For 6 crystals of space group Pm-3n that contain titanium I calculated the density and volume per atom with MACE-MPA-0, using MACE, and collected the results below.

```
crystal  density (g/cm³)  volume per atom (Å³)
Ti3Au                8.6                16.478
Ti3In                5.9                18.172
Ti3Ir                9.1                15.366
Ti3Sn                6.1                17.866
TiMo3                8.8                15.857
Ti                   4.6                17.266
```

As a rule, though with exceptions, the density is lower where the volume per atom is larger. This does not hold for Ti3In and Ti, though: the volume per atom of Ti3In is larger (18.172 Å³ compared with 17.266 Å³), yet its density is higher than that of Ti (5.9 g/cm³ compared with 4.6 g/cm³). The atoms of Ti3In are heavier on average than those of Ti (64.61 u against 47.87 u). That alone makes Ti3In the denser crystal, even though its volume per atom is larger, because density is mean atomic mass over volume per atom. Of all the crystals here, Ti3Ir has the smallest volume per atom, 15.366 Å³, and Ti3In the largest, 18.172 Å³.